We list 8 crystals of space group C2/m that contain oxygen in the table below. Each row shows the minimum direct gap, volume per atom and density of one crystal. These values were computed with PBE+D3(BJ) in the unnamed code.

| crystal | minimum direct gap (eV) | volume per atom (Å³) | density (g/cm³) |
|---|---|---|---|
| Ga4GeO8 | 2.204 | 11.117 | 5.510 |
| Si3GeO8 | 3.781 | 8.299 | 4.750 |
| MgZnH4O4 | 3.364 | 8.061 | 3.249 |
| V2O5 | 1.532 | 11.848 | 3.642 |
| ZrHfSi2O8 | 2.709 | 12.546 | 5.006 |
| Ba2LaNbO6 | 3.284 | 16.102 | 6.213 |
| Hf3GeO8 | 2.384 | 11.894 | 8.564 |
| Li2Nb4O11 | 2.701 | 13.306 | 4.122 |

Knowing the minimum direct gap of a crystal here says little about its volume per atom.